**Formation energy and net spin moment per atom of crystals of space group Cm**

The numbers in this table are calculated, not measured: formation energy and net spin moment per atom for 11 crystals of space group Cm, from PBEsol runs in VASP. The mean atomic mass doesn't depend on the calculations at all. It follows from the formula.

| crystal | formation energy (eV/atom) | mean atomic mass (u) | net moment per atom (μB) |
|---|---|---|---|
| MgCd2CoO4 | −1.29 | 47 | 0.00 |
| MnZnTe2 | −0.17 | 94 | 0.00 |
| MnCdTe2 | −0.16 | 106 | 0.00 |
| MnHgTe2 | −0.04 | 128 | 0.00 |
| VMn3In2B4 | −0.28 | 49 | 0.17 |
| Sr5Cr5Si6 | 0.05 | 54 | 0.21 |
| LiTiV2O6 | −2.57 | 25 | 0.30 |
| Mn3AlAuO8 | −1.63 | 40 | 0.68 |
| Fe2NiPdB2 | −0.20 | 50 | 0.72 |
| Fe3Ni3Se4 | −0.08 | 66 | 0.89 |
| Mn2BiSbSe4I2 | −0.40 | 101 | 1.00 |

Net spin moment per atom and formation energy look unrelated in this set, at least as far as we can tell from the table. On average, the net spin moment per atom is 0.00 μB for the 3 crystals that contain tellurium and 0.50 μB for the others.